We have now calculated the density and volume per atom for 15 crystals of space group I-42d, using PET-OMAD-S in UPET 0.3.1, and the results are collected in the table. The mean atomic mass is not a calculated result. It follows directly from the formula.

```
crystal  density (g/cm³)  mean atomic mass (u)  volume per atom (Å³)
LiAlS2               2.1                  24.5                19.529
LiPN2                2.9                  16.5                 9.344
MgSnAs2              4.4                  73.2                27.572
GaCuS2               4.5                  49.3                18.268
GeSnP2               4.8                  63.3                22.023
LiInTe2              4.8                  94.2                32.393
ZnBeO2               4.9                  26.6                 8.974
Ge2SiN4              5.1                  32.8                10.710
Zn2GeO4              5.3                  38.2                12.057
AlCuTe2              5.3                  86.4                26.977
In2SbAs              5.7                 106.6                31.273
InCuTe2              6.1                 108.4                29.747
TlCuS2               6.3                  83.0                21.760
TlCuSe2              7.0                 106.5                25.087
TlCuTe2              7.1                 130.8                30.772
```

On the whole, the mean atomic mass follows the volume per atom upward, although some crystals may not fit the trend. LiInTe2 and InCuTe2 go against this. The volume per atom of LiInTe2 is larger (32.393 Å³ versus 29.747 Å³), but its mean atomic mass, 94.2 u, is lower than the 108.4 u of InCuTe2. Likewise, LiAlS2 has a larger volume per atom than Ge2SiN4 (19.529 Å³ and 10.710 Å³), while its mean atomic mass is lower, with 24.5 u for LiAlS2 and 32.8 u for Ge2SiN4. If we take only the 3 crystals that contain indium, their mean volume per atom is 31.138 Å³, while the rest of the table averages 19.423 Å³. The volume per atom is largest for LiInTe2 and smallest for ZnBeO2, with values of 32.393 Å³ and 8.974 Å³. Here is the volume per atom along one group: TlCuS2 21.760 Å³, TlCuSe2 25.087 Å³, TlCuTe2 30.772 Å³. It increases at every step.